All entries are calculated values: the band gap and formation energy of 14 crystals that contain germanium, computed with HSE06 using VASP 6.6.1.

```
crystal                    band gap (eV)  formation energy (eV/atom)
ZnGeO3 (Amm2)                        3.4                      -1.652
Sr6GeO8 (Fm-3m)                      3.2                      -2.580
ZrGeO3 (cubic perovskite)            2.5                      -2.083
SrCaGe2O6 (P4/mmm)                   2.5                      -2.305
Cd4SiGeO8 (P2/m)                     2.4                      -1.536
MgGeS3 (R-3)                         1.9                      -0.673
CdAg2GeS4 (Pmn2_1)                   1.8                      -0.439
ZnCu2GeS4 (Aem2)                     1.8                      -0.567
Be2SiGeAs3P (P1)                     1.3                      -0.313
Cd4SiGe3As4P4 (P1)                   1.3                      -0.171
Mg2Ge2SbAs3 (C2)                     1.2                      -0.290
BeCu2GeTe3Se (P1)                    0.9                      -0.329
In2GeTe (I-42d)                      0.4                      -0.221
MgCdGe (half-Heusler)                0.0                      -0.118
```

Formation energy and band gap are negatively correlated in this set: crystals whose formation energy is higher mostly have a smaller band gap. Compared with BeCu2GeTe3Se, Cd4SiGe3As4P4 combines a higher formation energy (-0.171 eV/atom versus -0.329 eV/atom) with a larger band gap (1.3 eV versus 0.9 eV), contrary to the tendency stated above.